For this exercise, 9 films that contain gallium were calculated with LDA in SIESTA, and the table gives their electron affinity, ionisation energy and band gap. A relaxation with PBEsol preceded these calculations and provided the crystal structures.

```
crystal,crystal structure,film,electron affinity (eV),ionisation energy (eV),band gap (eV)
Ga2SeS(100),Pmn2_1,5.6 Å,5.24,5.534,0.298
Al2GaP3(100),I-4m2,5.8 Å,5.27,5.604,0.334
AlGaAsN(11-20),P3m1,10.6 Å,4.24,4.582,0.339
ScGa2InN4(11-20),P3m1,5.0 Å,3.97,4.959,0.986
GaAlP2(11-20),P3m1,9.6 Å,4.06,5.606,1.545
ScGaN2(11-20),R3m,9.9 Å,2.60,4.316,1.720
GaInP2(11-20),P3m1,4.0 Å,3.87,5.676,1.807
Li3Al2GaO6(100),C2/m,13.0 Å,2.90,5.336,2.432
Al5GaN6(10-10),P31m,14.1 Å,3.06,6.123,3.060
```

If we order the crystals by band gap, the electron affinity mostly falls along the list. Check Al5GaN6(10-10) and ScGaN2(11-20) for yourself. Al5GaN6(10-10) has the larger band gap (3.060 eV, against 1.720 eV for ScGaN2(11-20)), yet its electron affinity (3.06 eV) is larger than that of ScGaN2(11-20) (2.60 eV).